We calculated the formation energy and lattice parameter a of 13 crystals of the WC type with LDA, using VASP 6.6.1, and the results are collected in the following table.

| crystal | formation energy (eV/atom) | a (Å) |
|---|---|---|
| AuPt | 0.050 | 2.77 |
| AuPd | −0.030 | 2.78 |
| BeAl | 0.358 | 2.70 |
| WC | −0.238 | 2.89 |
| NiCu | 0.014 | 2.44 |
| ZnNi | −0.177 | 2.56 |
| AgMo | 0.474 | 2.72 |
| TiS | −1.772 | 3.20 |
| TaCu | 0.268 | 2.74 |
| CdS | −0.387 | 3.69 |
| AgAu | −0.033 | 2.84 |
| NbC | −0.203 | 3.01 |
| CdNi | 0.177 | 2.81 |

Of all entries, AgMo shows the highest formation energy, 0.474 eV/atom, and TiS the lowest, −1.772 eV/atom. In general, a larger lattice parameter a is accompanied by a lower formation energy. An exception is CdNi: its lattice parameter a (2.81 Å) is larger than that of ZnNi (2.56 Å), yet its formation energy (0.177 eV/atom) is higher than that of ZnNi (−0.177 eV/atom).